The table below lists the mean nearest-neighbour distance and surface energy of 12 films that contain germanium, all calculated with PBE in Quantum ESPRESSO 7.5.

| crystal | crystal structure | film | mean nearest-neighbour distance (Å) | surface energy (J/m²) |
|---|---|---|---|---|
| NiPtGe2(110) | Pmc2_1 | 12.4 Å | 2.4100 | 0.996 |
| Pt2SiGe(100) | Pmma | 5.0 Å | 2.4591 | 0.569 |
| ZrPtGe2(100) | Pmn2_1 | 4.1 Å | 2.6449 | 1.065 |
| NiGe(010) | Pnma | 3.5 Å | 2.3903 | 1.167 |
| GePb(110) | zinc blende | 11.4 Å | 2.7813 | 0.502 |
| GeO2(001) | P4_12_12 | 9.1 Å | 1.7351 | 1.361 |
| GeSnO4(100) | Pmn2_1 | 4.6 Å | 1.8225 | 1.559 |
| RuGe(110) | CsCl type | 12.9 Å | 2.5820 | 1.291 |
| Ge2N2O(010) | Cmc2_1 | 5.8 Å | 1.7738 | 1.435 |
| SiGe2Pb3(11-20) | P3m1 | 4.5 Å | 2.7300 | 0.427 |
| LaPtGe(110) | I4_1md | 4.6 Å | 2.5917 | 0.950 |
| Pd2SiGe(100) | Pmn2_1 | 8.7 Å | 2.4503 | 1.181 |

Crystals with a larger mean nearest-neighbour distance mostly have a lower surface energy, though not in every case. ZrPtGe2(100) and Pt2SiGe(100) go against it. The mean nearest-neighbour distance of ZrPtGe2(100) is larger than that of Pt2SiGe(100) (2.6449 Å and 2.4591 Å), but the surface energy of ZrPtGe2(100) is higher: 1.065 J/m² compared with 0.569 J/m². RuGe(110) also goes against the trend when compared with NiPtGe2(110). Its mean nearest-neighbour distance is larger at 2.5820 Å against 2.4100 Å, while its surface energy is higher at 1.291 J/m² against 0.996 J/m². GePb(110) has the largest mean nearest-neighbour distance in the table (2.7813 Å), and GeO2(001) has the smallest mean nearest-neighbour distance (1.7351 Å).